This screening covered 8 crystals of space group Cmmm that contain carbon. Their lattice parameter b, lattice parameter c and volume per atom were computed with GFN1-xTB in tblite and are collected in the table.

| crystal | b (Å) | c (Å) | volume per atom (Å³) |
|---|---|---|---|
| V4C3O | 8.268 | 2.9158 | 8.8 |
| Ti8CN7 | 11.894 | 4.1968 | 9.3 |
| Ti4CN3 | 8.433 | 2.9785 | 9.4 |
| Ti3CN2 | 12.689 | 4.2208 | 9.4 |
| V4C3 | 8.151 | 2.9041 | 9.7 |
| Ti4C3O | 8.573 | 3.0223 | 9.8 |
| ScTi3C4 | 8.661 | 3.0531 | 10.0 |
| Ti4C3 | 8.451 | 3.0451 | 11.1 |

Crystals with a larger lattice parameter c tend to have a larger lattice parameter b as well, though not without exceptions. Ti4C3 goes against the trend when set beside Ti4C3O. Its lattice parameter c is larger, 3.0451 Å against 3.0223 Å, while its lattice parameter b is smaller, 8.451 Å against 8.573 Å.